The table lists 13 point defects in crystals that contain molybdenum with their distance to the site's neighbours, change in volume per atom and density of states near the Fermi level. All values were calculated with PBE in VASP 6.6.1.

| crystal | crystal structure | defect | mean distance to neighbours (Å) | change in volume (%) | DOS within 0.4 eV of the Fermi level (states/eV per atom) |
|---|---|---|---|---|---|
| MoSi2C3 | P3m1 | 25% Sb | 2.4039 | 19.03 | 0.4 |
| Al10WMo | P312 | 10% Pb | 2.9247 | 7.23 | 0.3 |
| Nb2WMo | Pmm2 | 12.5% Pb | 3.0362 | 2.10 | 0.6 |
| TaMoN2 | Pmm2 | 12.5% O | 2.2847 | 1.26 | 0.4 |
| WMoN2 | P3m1 | Hf-doped, cell of 32 atoms | 2.2380 | 0.89 | 0.4 |
| W3MoSi8 | Pmmm | Ge-doped, cell of 24 atoms | 2.6616 | 0.80 | 0.1 |
| W3MoN4 | Cm | B-doped, cell of 24 atoms | 2.2132 | 0.57 | 0.5 |
| Ti3CoRuMo | P4mm | 16.7% Ta, +0.5% biaxial strain in the (001) plane | 2.7240 | 0.55 | 0.7 |
| MoN | P6_3/mmc | Ru-doped, cell of 32 atoms | 2.2644 | 0.41 | 0.5 |
| TiMoN2 | P-6m2 | 25% C, +0.8% biaxial strain in the (0001) plane | 2.1704 | 0.30 | 0.5 |
| Al5Mo | R-3c | 12.5% W | 2.7928 | −0.01 | 0.2 |
| WMoSi4 | P4/mmm | V-doped, cell of 24 atoms | 2.5928 | −0.75 | 0.2 |
| TaMo | Cmmm | 6.25% Mn | 2.7632 | −0.84 | 0.7 |

The distance to the site's neighbours is largest for Nb2WMo with 12.5% Pb (3.0362 Å) and smallest for TiMoN2 with 25% C (2.1704 Å). For these crystals, the change in volume per atom and the distance to the site's neighbours do not seem to be related.